## Calculated degree of spin polarisation near the Fermi level, maximum atomic spin moment and density of states near the Fermi level for crystals of space group R-3m

Below are 9 crystals of space group R-3m. Their degree of spin polarisation near the Fermi level, maximum atomic spin moment and density of states near the Fermi level come from calculations with LDA, run in CP2K 2026.2. The crystal structures were relaxed beforehand with PBEsol, a different method from the one used for these values. One column needs no calculation at all. The mean atomic mass comes straight from the chemical formula.

| crystal | degree of spin polarisation (%) | mean atomic mass (u) | max. spin moment of an atom (μB) | DOS within 0.2 eV of the Fermi level (states/eV per atom) |
|---|---|---|---|---|
| Co3Ge2S2 | 14 | 55.17 | 0.2 | 0.6 |
| AlCo | 44 | 42.96 | 0.7 | 0.9 |
| NaVO2 | 90 | 26.48 | 2.0 | 0.8 |
| FeCo | 66 | 57.39 | 2.5 | 1.1 |
| FeNi3 | 71 | 57.98 | 2.6 | 1.2 |
| FeCuSe2 | 23 | 69.33 | 2.8 | 0.7 |
| Mn2GaCo4Si | 86 | 55.43 | 3.0 | 0.4 |
| Mn2GaCo4Ge | 78 | 61.00 | 3.1 | 0.4 |
| Mn2GaCo4Sn | 58 | 66.76 | 3.2 | 0.5 |

The largest maximum atomic spin moment in this set belongs to Mn2GaCo4Sn, and the smallest maximum atomic spin moment belongs to Co3Ge2S2. Their values are 3.2 μB and 0.2 μB. Compare the columns for mean atomic mass and maximum atomic spin moment. Where the mean atomic mass is higher, the maximum atomic spin moment is mostly larger too. Not every pair fits. Compare Co3Ge2S2 (mean atomic mass 55.17 u, maximum atomic spin moment 0.2 μB) with NaVO2 (mean atomic mass 26.48 u, maximum atomic spin moment 2.0 μB). The mean atomic mass is higher for Co3Ge2S2, and yet the maximum atomic spin moment is smaller. The maximum atomic spin moment rises steadily along Mn2GaCo4Si 3.0 μB, Mn2GaCo4Ge 3.1 μB, Mn2GaCo4Sn 3.2 μB. Each step replaces one element by the next one down its group.